We calculated volume per atom and shortest interatomic distance for 8 crystals of space group Pm-3m with PBEsol in the unnamed code, and the results are collected in the table below. The mean atomic mass column is worked out from the formula and is not an output of the calculations.

| crystal | volume per atom (Å³) | mean atomic mass (u) | shortest distance (Å) |
|---|---|---|---|
| Mn3GaN | 10.32 | 49.71 | 1.861 |
| SrB6 | 10.38 | 21.78 | 1.692 |
| CaB6 | 10.04 | 14.99 | 1.664 |
| Ir | 16.42 | 192.22 | 2.541 |
| Mn3GeN | 10.26 | 50.29 | 1.858 |
| Sr3SbN | 27.02 | 79.73 | 2.566 |
| Ca3P2 | 28.81 | 36.44 | 2.621 |
| BaB6 | 10.90 | 28.88 | 1.736 |

In most cases a larger volume per atom goes along with a larger shortest interatomic distance. SrB6 goes against this: its volume per atom is larger than that of Mn3GeN (10.38 Å³ against 10.26 Å³), yet its shortest interatomic distance is smaller (1.692 Å against 1.858 Å). Averaged over the 3 crystals that contain boron, the shortest interatomic distance is 1.697 Å. The others average 2.289 Å. The series CaB6 1.664 Å, SrB6 1.692 Å, BaB6 1.736 Å swaps one element for the next one down its group, and the shortest interatomic distance goes up each time.